# Crystals that contain zinc and their calculated band gaps

For 9 crystals that contain zinc, the table gives the band gaps as obtained from PBEsol calculations carried out with Quantum ESPRESSO 7.5. Before these calculations, the structures were relaxed with a different method, PBE. The column with the mean atomic mass is taken from the formula of each crystal rather than computed.

| crystal | mean atomic mass (u) | band gap (eV) |
|---|---|---|
| BaZn2B2 (I4/mmm) | 58 | 0.000 |
| Hf4ZnPbC2 (P-6m2) | 126 | 0.000 |
| LaZnNi (P-62m) | 88 | 0.000 |
| ZnHgTeS (R3m) | 106 | 0.000 |
| ZnCdSnPb2Se5 (Cm) | 111 | 0.319 |
| ZnPdO2 (Pmna) | 51 | 0.868 |
| ZnGeN2 (Pna2_1) | 42 | 1.641 |
| ZnGeO3 (C2/c) | 37 | 2.034 |
| ZnSiO3 (Ibam) | 28 | 3.356 |

If the crystals are compared in pairs, the one with the larger band gap mostly has the lower mean atomic mass. The trend does not hold for ZnCdSnPb2Se5 and BaZn2B2. With 0.319 eV, ZnCdSnPb2Se5 has the larger band gap (against 0.000 eV for BaZn2B2), but its mean atomic mass is higher: 111 u against 58 u. If we separate the 3 crystals that contain oxygen from the others, their mean band gap is 2.086 eV against 0.327 eV.